Using GPAW with PBE, we calculated the work function and density of states near the Fermi level of 19 films with (001) faces that contain silicon. The results are tabulated here.

| crystal | crystal structure | film | work function (eV) | DOS within 0.2 eV of the Fermi level (states/eV per atom) |
|---|---|---|---|---|
| W2MoSi6(001) | Immm | 4.8 Å | 4.991 | 0.90 |
| WSiGe(001) | C2/m | 12.2 Å | 4.814 | 0.44 |
| CoPdSi2(001) | P2_1 | 9.3 Å | 4.721 | 0.59 |
| CoNiSi2(001) | P2_1 | 8.9 Å | 4.686 | 0.51 |
| HfTiSi4(001) | P2/c | 9.1 Å | 4.640 | 0.49 |
| Mo3Si4Ge2(001) | C2/m | 18.6 Å | 4.511 | 0.35 |
| CoNiSiGe(001) | P2_1 | 13.8 Å | 4.487 | 0.50 |
| WSi2(001) | – | 12 Å, Si at the surface | 4.476 | 0.53 |
| NiSi(001) | Pnma | 11.3 Å | 4.468 | 0.41 |
| W2Si3Ge(001) | Imma | 12.0 Å | 4.457 | 0.55 |
| ZrSi2(001) | Cmcm | 5.5 Å | 4.279 | 0.52 |
| TiTa2Si4Ge2(001) | C222 | 13.4 Å | 4.200 | 0.59 |
| Ta2NbSi6(001) | C222 | 19.8 Å | 4.183 | 0.59 |
| Ta3Ga2Si3Ge(001) | – | 13 Å, Ga at the surface | 4.075 | 0.48 |
| Ta2WSi6(001) | C222 | 13.1 Å | 4.064 | 0.58 |
| HfSi(001) | Pnma | 10.5 Å | 4.036 | 0.62 |
| TiNiSi(001) | P4/nmm | 18.6 Å | 3.457 | 0.54 |
| CaSi(001) | Cmcm | 7.8 Å | 3.425 | 0.48 |
| SrPtSi(001) | P2_13 | 13.1 Å | 3.334 | 0.46 |

The tabulated values show no consistent link between density of states near the Fermi level and work function.